Here 7 crystals of space group Cm are set side by side by their mean nearest-neighbour distance and formation energy. Every value was computed with LDA using the unnamed plane-wave code. Whether all of these crystals can be produced is a question such calculations leave open. Some of them are, for now, purely hypothetical.

| crystal | mean nearest-neighbour distance (Å) | formation energy (eV/atom) |
|---|---|---|
| TiNb2VO8 | 1.8776 | -2.943 |
| NaLaZr2O6 | 2.1071 | -3.470 |
| La2YScO6 | 2.1780 | -3.730 |
| Al4Ga2As3P2N | 2.2151 | -0.457 |
| Al3Ga3Sb5As | 2.5691 | -0.152 |
| MgCd2Hg2Te3S2 | 2.5959 | -0.478 |
| Ge2Pb2Te3SeS2 | 2.6012 | -0.155 |

In most cases, the crystals with the higher formation energy are also the ones with the larger mean nearest-neighbour distance. The comparison between TiNb2VO8 and La2YScO6 breaks the pattern. The formation energy is -2.943 eV/atom for TiNb2VO8 and -3.730 eV/atom for La2YScO6, but the mean nearest-neighbour distance of TiNb2VO8, 1.8776 Å, is smaller than the 2.1780 Å found for La2YScO6.

A mean formation energy of -3.381 eV/atom for the 3 crystals that contain oxygen stands against -0.310 eV/atom for all the others. La2YScO6 has the lowest formation energy in the table (-3.730 eV/atom), and Al3Ga3Sb5As the highest (-0.152 eV/atom).